# Band gaps in a set of crystals of three elements

This table holds calculated band gaps for 10 crystals of three elements. The method was PBEsol, run in VASP. One column is different: the mean atomic mass is taken from the formula, not from the calculations.

| crystal | mean atomic mass (u) | band gap (eV) |
|---|---|---|
| Ba2BiSb2 (Immm) | 145.4 | 0.0 |
| Zn3In2Au3 (P1) | 127.1 | 0.0 |
| MnIn7Sb8 (F-43m) | 114.5 | 0.0 |
| K8Pt4H (Pm) | 84.2 | 0.0 |
| Ge2PbP2 (Cc) | 82.9 | 0.0 |
| Ga3As2P (P1) | 65.0 | 0.2 |
| MgGeP2 (I-42d) | 39.7 | 1.4 |
| Na3HSe (Pm-3m) | 29.8 | 2.8 |
| Mg2NCl (R-3m) | 24.5 | 2.3 |
| KMgF3 (Cmmm) | 24.1 | 7.1 |

Mg2NCl and KMgF3 have almost the same mean atomic mass: 24.5 u and 24.1 u. Their band gap differs clearly, 2.3 eV against 7.1 eV. Compare the mean atomic mass with the band gap. In most cases the crystal whose mean atomic mass is higher has the smaller band gap. Na3HSe is an exception. Its mean atomic mass is higher than that of Mg2NCl (29.8 u against 24.5 u). Yet its band gap is larger: 2.8 eV against 2.3 eV. 3 crystals in the table contain magnesium. Their mean band gap is 3.6 eV. The rest average 0.4 eV.